I ran LDA calculations in SIESTA 5.4.2 for 10 crystals that contain platinum. The table gives their density and mean nearest-neighbour distance. The mean atomic mass is not a result of the calculations. It follows from the formula. Keep in mind that LDA usually underestimates volumes slightly. That makes the densities slightly too high.

| crystal | structure | density (g/cm³) | mean nearest-neighbour distance (Å) | mean atomic mass (u) |
|---|---|---|---|---|
| TiCu4Pt | F-43m | 11.329 | 2.477 | 82.86 |
| PdPtSi2 | P2_1/m | 10.191 | 2.423 | 89.42 |
| Pd3PtSiGe3 | Pm | 10.251 | 2.464 | 95.04 |
| Cu6AuPt | Fm-3m | 13.219 | 2.580 | 96.67 |
| AlInPt | half-Heusler | 9.703 | 2.655 | 112.29 |
| PtGe2 | Cmce | 10.942 | 2.573 | 113.45 |
| CuPt | R-3m | 16.403 | 2.612 | 129.31 |
| PtSb2 | P-3m1 | 10.573 | 2.679 | 146.20 |
| Pt4Mo | I4/m | 19.804 | 2.718 | 175.25 |
| AuPt | P4/mmm | 20.839 | 2.793 | 196.03 |

The largest mean nearest-neighbour distance belongs to AuPt, with 2.793 Å. The smallest belongs to PdPtSi2, with 2.423 Å. Crystals with a higher mean atomic mass mostly have a larger mean nearest-neighbour distance as well. It is a tendency, not a strict rule. PdPtSi2 is one case that doesn't fit. Its mean atomic mass of 89.42 u is higher than the 82.86 u of TiCu4Pt. Its mean nearest-neighbour distance of 2.423 Å is smaller than the 2.477 Å of TiCu4Pt.